The table below lists the bulk moduli of 7 crystals of space group Pmm2, calculated at the PBEsol level with GPAW. The mean atomic mass is not a calculated result but follows directly from the chemical formula.

| crystal | mean atomic mass (u) | bulk modulus (GPa) |
|---|---|---|
| CdGeCS | 57.3 | 98.97 |
| SiGe | 50.4 | 81.78 |
| AlInAsP | 61.9 | 70.56 |
| Ga4SbAs3 | 78.2 | 63.87 |
| AlInSbP | 73.6 | 59.08 |
| Al4Bi2SbP | 84.8 | 54.25 |
| Hg4TeSe3 | 145.9 | 48.63 |

Among the crystals in the table, CdGeCS has the highest bulk modulus (98.97 GPa), whereas Hg4TeSe3 has the lowest (48.63 GPa). A lower mean atomic mass is mostly found in crystals whose bulk modulus is higher. Not all pairs follow the trend. For CdGeCS, the bulk modulus is higher than for SiGe (98.97 GPa against 81.78 GPa), while the mean atomic mass of CdGeCS (57.3 u) is higher than that of SiGe (50.4 u). Averaged over the 3 crystals that contain antimony, the bulk modulus is 59.07 GPa, compared with 74.98 GPa for the others.